Calculated density and mean nearest-neighbour distance for 16 crystals of space group P2_1/m (PBEsol, the unnamed code). The mean atomic mass needs no calculation beyond the formula.

| crystal | mean atomic mass (u) | density (g/cm³) | mean nearest-neighbour distance (Å) |
|---|---|---|---|
| Pb4TeSe2S | 143 | 8.23 | 3.01 |
| SnPbSeS | 109 | 6.99 | 2.91 |
| In2TeS | 97 | 5.84 | 2.75 |
| SiSn2Pb | 118 | 6.10 | 2.63 |
| Al2Cu | 39 | 4.58 | 2.57 |
| ZrRuSi | 73 | 7.73 | 2.53 |
| V2SbTeS | 77 | 6.75 | 2.45 |
| Al2AsP | 40 | 2.97 | 2.37 |
| YP5 | 41 | 3.45 | 2.29 |
| Mn2CoNiP2 | 48 | 7.37 | 2.22 |
| HfNbCN | 74 | 10.92 | 2.22 |
| Sc2AlN3 | 26 | 4.30 | 2.13 |
| Mg2ZnO3 | 27 | 4.73 | 2.10 |
| Ti3P2N2 | 33 | 3.72 | 2.03 |
| FeNiB2 | 34 | 7.36 | 1.94 |
| GeSnO4 | 43 | 5.80 | 1.93 |

In crystals whose mean atomic mass is higher, the mean nearest-neighbour distance is mostly larger. Compare HfNbCN with Al2Cu: HfNbCN has the higher mean atomic mass (74 u against 39 u) but the smaller mean nearest-neighbour distance (2.22 Å against 2.57 Å). Of all entries, Pb4TeSe2S shows the largest mean nearest-neighbour distance (3.01 Å) and GeSnO4 the smallest (1.93 Å).